**The mean nearest-neighbour distance and formation energy of crystals that contain gallium**

This table brings together 14 crystals that contain gallium and their mean nearest-neighbour distance and formation energy. The numbers come from PET-MAD-S 1.6 calculations run in UPET. The mean atomic mass is fixed by the formula, so it is not a calculated result like the rest.

| crystal | structure | mean nearest-neighbour distance (Å) | formation energy (eV/atom) | mean atomic mass (u) |
|---|---|---|---|---|
| Sc2GaN3 | P4/mmm | 2.172 | −1.504 | 33.6 |
| Y2AlGaN4 | Pmm2 | 2.026 | −1.269 | 41.3 |
| AlGaAg2S4 | I-4 | 2.341 | −0.795 | 55.1 |
| Ga4P3N | P-43m | 2.163 | −0.394 | 48.2 |
| GaIn4P5 | Imm2 | 2.478 | −0.391 | 68.4 |
| Ga7Sb3P4 | Cm | 2.421 | −0.336 | 69.8 |
| Ga4As2PN | R3m | 2.241 | −0.282 | 59.2 |
| Ga3Sb2As | P3m1 | 2.554 | −0.280 | 87.9 |
| Ga4InSb4As | R3m | 2.619 | −0.237 | 95.6 |
| Al2GaInSb4 | R3m | 2.683 | −0.236 | 90.7 |
| HfZn3AlGa2 | C2/c | 2.756 | −0.168 | 77.3 |
| Ga2Cu | P4/mmm | 2.513 | −0.098 | 67.7 |
| Ga2In3N5 | C2/m | 2.136 | 0.012 | 55.4 |
| Ga3BSb4 | P3m1 | 2.512 | 0.028 | 88.4 |

On the whole, crystals with a higher mean atomic mass also have a higher formation energy, though not every pair follows this. Ga3Sb2As goes against this: its mean atomic mass is higher than that of Ga2In3N5 (87.9 u against 55.4 u), yet its formation energy is lower (−0.280 eV/atom against 0.012 eV/atom). If we split the table, the 5 crystals that contain nitrogen come to a mean formation energy of −0.687 eV/atom, against −0.279 eV/atom for all others.